**Crystals that contain silicon: effective electron mass and minimum direct gap**

A table of 12 crystals that contain silicon is given below, with the effective electron mass and minimum direct gap of each. These quantities were computed with MS2, and VASP 6.6.1 was used for the calculations.

| crystal | structure | electron mass (mₑ) | minimum direct gap (eV) |
|---|---|---|---|
| Zr3Si5C8 | P-4 | 0.507 | 0.61 |
| Hf2SiPbO8 | P2 | 0.674 | 2.39 |
| SiO2 | P6_222 | 0.520 | 6.26 |
| SiGeO4 | Cmmm | 0.330 | 3.39 |
| Si2GeO6 | C2 | 0.532 | 5.15 |
| Si3N4 | P6_3/m | 0.495 | 5.03 |
| Mg2SiO4 | spinel | 0.384 | 5.57 |
| MgSiO3 | Imm2 | 0.372 | 5.14 |
| Zr2HfSiO8 | C2/m | 0.717 | 2.79 |
| SiO2 | C222_1 | 0.554 | 6.06 |
| SiC | zinc blende | 0.290 | 4.87 |
| Si3Ge5Sn2 | I-4m2 | 0.228 | 0.42 |

- Of all crystals in the table, Zr2HfSiO8 has the largest effective electron mass, 0.717 mₑ, while Si3Ge5Sn2 has the smallest effective electron mass, 0.228 mₑ.
- In this table, minimum direct gap and effective electron mass are not related in any clear way.
- When the mean effective electron mass is taken separately, 0.363 mₑ is obtained for the 3 crystals that contain germanium and 0.501 mₑ for the others.